Formation energy, mean nearest-neighbour distance and density of crystals of four elements

The table below lists the formation energy, mean nearest-neighbour distance and density of 10 crystals of four elements, calculated with PBE in SIESTA. The column with the mean atomic mass is derived from the formula, not from the calculated results.

```
crystal	structure	formation energy (eV/atom)	mean atomic mass (u)	mean nearest-neighbour distance (Å)	density (g/cm³)
Ca6As3Br2Cl	P31m	-1.715	55	2.875	2.93
Zn2Hg3Te4Se	Imm2	-0.308	132	2.676	6.92
Ga6Sb3As2P	P31m	-0.212	80	2.521	4.98
PdIr5SiGe2	Amm2	-0.139	138	2.464	15.24
AlGa2In3P6	P3m1	-0.324	58	2.459	4.02
Ni2Ru2SiGe3	Pm	-0.309	71	2.410	8.28
AlGaAsN	P-6m2	0.197	46	2.308	4.37
Al4AsP2N	R3m	-0.549	32	2.233	2.82
CaLa2Cu2O6	I4/mmm	-2.352	49	2.126	6.22
Mg2AgBiO4	Pmc2_1	-1.529	54	2.101	6.36
```

On the whole, mean atomic mass increases along with mean nearest-neighbour distance: where the mean nearest-neighbour distance is larger, the mean atomic mass is usually higher too. Exceptions exist, such as Ca6As3Br2Cl compared with PdIr5SiGe2. The mean nearest-neighbour distance of Ca6As3Br2Cl (2.875 Å) is larger than that of PdIr5SiGe2 (2.464 Å), but its mean atomic mass (55 u) is lower than 138 u.